### Results for crystals of two elements: mean nearest-neighbour distance, elastic constant C11 and shear modulus

We calculated the mean nearest-neighbour distance, elastic constant C11 and shear modulus of 9 crystals of two elements with PET-OMat-S in UPET 0.3.1 and give the results in the table.

| crystal | mean nearest-neighbour distance (Å) | C11 (GPa) | shear modulus (GPa) |
|---|---|---|---|
| PbTe (rock salt) | 3.2863 | 90.25 | 17.7 |
| MgAu3 (Cu3Au type) | 2.9296 | 128.88 | 19.6 |
| TiGa12 (Im-3) | 2.8193 | 68.51 | 11.0 |
| NbW4 (I4/mmm) | 2.7632 | 447.15 | 112.7 |
| YNi3 (Cu3Au type) | 2.7195 | 170.02 | 54.8 |
| Nb2Cu3 (P4/nmm) | 2.6109 | 210.73 | 39.1 |
| MnS (rock salt) | 2.4867 | 147.44 | 51.3 |
| CoNi7 (Fm-3m) | 2.4790 | 272.51 | 95.3 |
| SiC (zinc blende) | 1.8949 | 384.23 | 185.5 |

As a tendency, the crystals with the higher shear moduli are those with the smaller mean nearest-neighbour distances, with some exceptions. NbW4 and MnS go the other way. Although the shear modulus of NbW4 is higher (112.7 GPa versus 51.3 GPa), its mean nearest-neighbour distance of 2.7632 Å is larger than the 2.4867 Å found for MnS. No crystal here has a mean nearest-neighbour distance above that of PbTe, which is 3.2863 Å, and none has one below that of SiC, which is 1.8949 Å.